**Summary of volume per atom and band gap across crystals of space group Cm that contain sulfur**

For 10 crystals of space group Cm that contain sulfur, the table lists volume per atom and band gap. These are calculated values, obtained with PBEsol in VASP.

| crystal | volume per atom (Å³) | band gap (eV) |
|---|---|---|
| Pb6Te3Se2S | 30.3 | 0.41 |
| Cd6Te3SeS2 | 29.8 | 0.43 |
| Sb4Te3Se2S | 28.0 | 0.00 |
| Sn4Te3SeS4 | 26.8 | 0.00 |
| Cd7HgS8 | 24.9 | 0.85 |
| Ta3NbS10 | 23.9 | 0.00 |
| ZrPtTe2S2 | 23.7 | 0.00 |
| Zn3Ga3SbAs2S3 | 22.0 | 0.50 |
| La4Se3SO4 | 19.9 | 0.58 |
| FeCuSO | 12.8 | 0.00 |

Pb6Te3Se2S has the largest volume per atom in the table, at 30.3 Å³, and FeCuSO the smallest, at 12.8 Å³. Comparing volume per atom with band gap across these crystals, I find no recognisable pattern. Averaged over the 5 crystals that contain tellurium, the volume per atom is 27.7 Å³. For the others it is 20.7 Å³.